Computed values of the Debye temperature and minimum optical phonon frequency are given for 9 crystals of space group R3m that contain arsenic. We used PBE within GPAW 26.7.0.

```
crystal  elastic Debye temperature (K)  min. optical phonon at Γ (cm⁻¹)
Ga2AsP                             366                               68
K4BeAsP                            210                               46
GaBSbAs                            378                               71
In2AsP                             258                               48
Al2SbAs                            323                               60
Al2AsP                             447                               90
BeSnAs2                            320                               59
AlAsO3                             471                              248
GaAlAs2                            349                               66
```

Sorting the crystals by minimum optical phonon frequency gives exactly the same order as sorting them by Debye temperature. For the 4 crystals that contain aluminium, the minimum optical phonon frequency averages 116 cm⁻¹. For the others, it averages 58 cm⁻¹.